Crystals of three elements: formation energy and density of states near the Fermi level

This table holds calculated formation energy and density of states near the Fermi level for 8 crystals of three elements. The calculations used r2SCAN as implemented in GPAW. The column of mean atomic mass comes from the chemical formula alone.

| crystal | formation energy (eV/atom) | DOS within 0.2 eV of the Fermi level (states/eV per atom) | mean atomic mass (u) |
|---|---|---|---|
| TiNbO4 (Cmmm) | -3.0424 | 0.6 | 34.13 |
| BaCuO2 (Pmma) | -1.7159 | 0.3 | 58.22 |
| LuPt2Si2 (I4/mmm) | -1.0058 | 0.5 | 124.26 |
| Al6CuPt (P-6m2) | -0.2259 | 0.4 | 52.56 |
| TiAl6Co (P-6m2) | -0.1589 | 0.4 | 33.59 |
| GaCu2Ag (P4/mmm) | -0.0017 | 0.2 | 76.17 |
| Cu3Au3Sn2 (Amm2) | 0.0265 | 0.3 | 127.37 |
| CuAg2Sb (Pmn2_1) | 0.1217 | 0.2 | 100.26 |

The mean density of states near the Fermi level is 0.3 states/eV per atom among the 5 crystals that contain copper and 0.5 states/eV per atom among the others. In most cases, the formation energy is lower where the density of states near the Fermi level is higher. One case against the trend: for Al6CuPt the density of states near the Fermi level is 0.4 states/eV per atom and the formation energy is -0.2259 eV/atom, for BaCuO2 the density of states near the Fermi level is 0.3 states/eV per atom and the formation energy is -1.7159 eV/atom. The higher density of states near the Fermi level here comes with the higher formation energy.